## Point defects in crystals that contain gallium: calculated change in volume per atom, distance to the site's neighbours and density of states near the Fermi level

For 12 point defects in crystals that contain gallium, the change in volume per atom, distance to the site's neighbours and density of states near the Fermi level were calculated with PBEsol using Quantum ESPRESSO, and the values are given below.

```
crystal     crystal structure                      defect  change in volume (%)  mean distance to neighbours (Å)  DOS within 0.4 eV of the Fermi level (states/eV per atom)
Al2Ga2PN3                P3m1  Se-doped, cell of 32 atoms                  1.47                             2.38                                                      0.088
Ga6AsP2N3                P3m1                    16.7% Mg                  0.78                             2.47                                                      0.161
Ga4As3N                    Cm                    16.7% Ge                 −0.25                             2.46                                                      0.152
Ga3AsN2                  P3m1   O-doped, cell of 24 atoms                  1.40                             2.09                                                      0.174
Ga2InAu2             P6_3/mmc                    8.33% Cd                  0.63                             2.84                                                      0.324
AlGa3As2N2               P3m1                      25% Te                  3.30                             3.21                                                      0.215
Ga2Pt            antifluorite  Zn-doped, cell of 24 atoms                 −0.32                             2.59                                                      0.420
GaMo2C               P6_3/mmc                       25% N                 −0.06                             2.08                                                      0.608
AlGaAsN                    Pm                       25% S                 −0.52                             2.42                                                      0.142
Ga4Sb3P                 P-43m                    16.7% Se                 −0.72                             2.60                                                      0.172
Ga2CuSiN4               P-6m2  Sb-doped, cell of 32 atoms                  3.26                             2.06                                                      0.101
Cr2GaC               P6_3/mmc                       25% N                  0.21                             1.92                                                      0.940
```

Of all entries, AlGa3As2N2 with 25% Te has the largest distance to the site's neighbours, at 3.21 Å, while Cr2GaC with 25% N has the smallest, at 1.92 Å. No clear relation between the distance to the site's neighbours and the change in volume per atom is seen in this table.